Table of mean nearest-neighbour distance, band gap and surface energy, calculated with PBE+D3 in CP2K 2026.2, covering 10 films that contain oxygen.

| crystal | crystal structure | film | mean nearest-neighbour distance (Å) | band gap (eV) | surface energy (J/m²) |
|---|---|---|---|---|---|
| GeO2(001) | I4_1/amd | 4.6 Å | 1.94 | 0.00 | 1.9 |
| CdO(110) | rock salt | 6.7 Å | 2.28 | 0.00 | 1.4 |
| LaLuO3(11-20) | P3m1 | 5.6 Å | 2.18 | 2.54 | 1.4 |
| SnO2(100) | rutile | 9.5 Å | 2.07 | 1.15 | 1.3 |
| Al2O3(100) | C2/m | 11.6 Å | 1.79 | 4.43 | 0.9 |
| Sr2CuO3(001) | Immm | 19.1 Å | 2.16 | 0.00 | 0.8 |
| SrCO3(001) | Pnma | 12.7 Å | 1.56 | 3.81 | 0.8 |
| Cd2As2O7(110) | C2/m | 16.7 Å | 1.81 | 1.69 | 0.6 |
| CsO2(100) | I4/mmm | 6.7 Å | 1.92 | 0.00 | 0.3 |
| AlNO4(100) | I-4 | 6.9 Å | 1.41 | 2.35 | −0.4 |

There is a general tendency here for a higher surface energy to go with a larger mean nearest-neighbour distance. The trend fails for SrCO3(001) and CsO2(100). Although the surface energy of SrCO3(001) is higher (0.8 J/m², against 0.3 J/m²), its mean nearest-neighbour distance is smaller, at 1.56 Å against 1.92 Å. CdO(110) has the largest mean nearest-neighbour distance, at 2.28 Å. AlNO4(100) has the smallest, at 1.41 Å.